Computed net spin moment per atom and band gap on the k-point mesh of crystals of space group P-3

For 11 crystals of space group P-3, the net spin moment per atom and band gap on the k-point mesh given here were computed at the r2SCAN level using VASP 6.6.1. The crystal structures used here had previously been relaxed with PBE+U. Gaps under 0.1 eV are given as zero. The mean atomic mass is not a calculated result but follows directly from the chemical formula.

```json
[
  {"crystal": "Na14Co2O9", "net moment per atom (μB)": 0.2, "gap on the k-point mesh (eV)": 0.46, "mean atomic mass (u)": 23},
  {"crystal": "NaLi2Cr6O12", "net moment per atom (μB)": 0.7, "gap on the k-point mesh (eV)": 0.00, "mean atomic mass (u)": 26},
  {"crystal": "Na4Cr5O12", "net moment per atom (μB)": 0.5, "gap on the k-point mesh (eV)": 0.00, "mean atomic mass (u)": 26},
  {"crystal": "Mn6Cu2AgO12", "net moment per atom (μB)": 1.0, "gap on the k-point mesh (eV)": 0.00, "mean atomic mass (u)": 36},
  {"crystal": "KLi2Mn6O12", "net moment per atom (μB)": 1.0, "gap on the k-point mesh (eV)": 0.00, "mean atomic mass (u)": 27},
  {"crystal": "BaNi2Ge2O8", "net moment per atom (μB)": 0.0, "gap on the k-point mesh (eV)": 1.35, "mean atomic mass (u)": 41},
  {"crystal": "Li3Cr2CuF12", "net moment per atom (μB)": 0.2, "gap on the k-point mesh (eV)": 0.26, "mean atomic mass (u)": 23},
  {"crystal": "CaNi2P2O8", "net moment per atom (μB)": 0.0, "gap on the k-point mesh (eV)": 2.35, "mean atomic mass (u)": 27},
  {"crystal": "K14Mn2O9", "net moment per atom (μB)": 0.4, "gap on the k-point mesh (eV)": 0.80, "mean atomic mass (u)": 32},
  {"crystal": "Li3Mn2AgF12", "net moment per atom (μB)": 0.3, "gap on the k-point mesh (eV)": 1.38, "mean atomic mass (u)": 26},
  {"crystal": "Fe2Ag14O9", "net moment per atom (μB)": 0.0, "gap on the k-point mesh (eV)": 0.17, "mean atomic mass (u)": 71}
]
```

For the 4 entries that contain manganese, the net spin moment per atom averages 0.7 μB. The corresponding mean for the other entries is 0.2 μB. A larger net spin moment per atom usually goes with a smaller band gap on the k-point mesh in this table. Li3Mn2AgF12 and Fe2Ag14O9 run counter to this tendency. Li3Mn2AgF12 has the larger net spin moment per atom of the two, 0.3 μB against 0.0 μB, but a larger band gap on the k-point mesh, 1.38 eV against 0.17 eV.